For 12 point defects in crystals that contain tin, the table gives the defect formation energy and gap between filled and empty levels as calculated in GPAW at the r2SCAN level.

| crystal | crystal structure | defect | defect formation energy (eV) | gap between filled and empty levels (eV) |
|---|---|---|---|---|
| Si4Ge3Sn | Pmm2 | Sn vacancy, cell of 31 atoms | 3.03 | 0.0 |
| Ge2Sn4Te3Se3 | P3m1 | Sn vacancy (site 2 of 4), cell of 35 atoms | 0.68 | 0.0 |
| Sr2SnS4 | Ama2 | Sn vacancy, cell of 27 atoms | 3.94 | 1.6 |
| Sn4Se5S3 | Cm | Se vacancy (site 1 of 3), cell of 23 atoms | 1.37 | 0.4 |
| Si7SnC8 | Pm | Si vacancy (site 1 of 7), cell of 31 atoms | 7.39 | 0.2 |
| SnC | P6_3mc | C vacancy (site 2 of 2), cell of 31 atoms | 0.84 | 0.0 |
| PbSnS2 | Pmmm | S vacancy (next to 6 Sn), cell of 23 atoms | 2.30 | 0.0 |
| Si2GeSn | Pmm2 | H interstitial, cell of 25 atoms | 1.26 | 0.0 |
| Si5Ge7Sn2 | Imm2 | Ge vacancy (site 2 of 4), cell of 27 atoms | 2.26 | 0.0 |
| HfSnS4 | Imma | Hf-on-Sn antisite, cell of 24 atoms | -4.12 | 0.5 |
| Ge3Sn | Cm | Sn vacancy (next to 1 Ge and 3 Sn), cell of 23 atoms | 1.17 | 0.0 |
| SnSeS | Imma | Sn-on-Se antisite, cell of 24 atoms | 1.62 | 0.0 |

The defect formation energy ranges from -4.12 eV for the Hf-on-Sn antisite in HfSnS4 to 7.39 eV for the Si vacancy in Si7SnC8. In this table the defect formation energy and the gap between filled and empty levels show no clear relation. Only neutral defects are considered. Their energies assume that atoms are exchanged with the pure elements.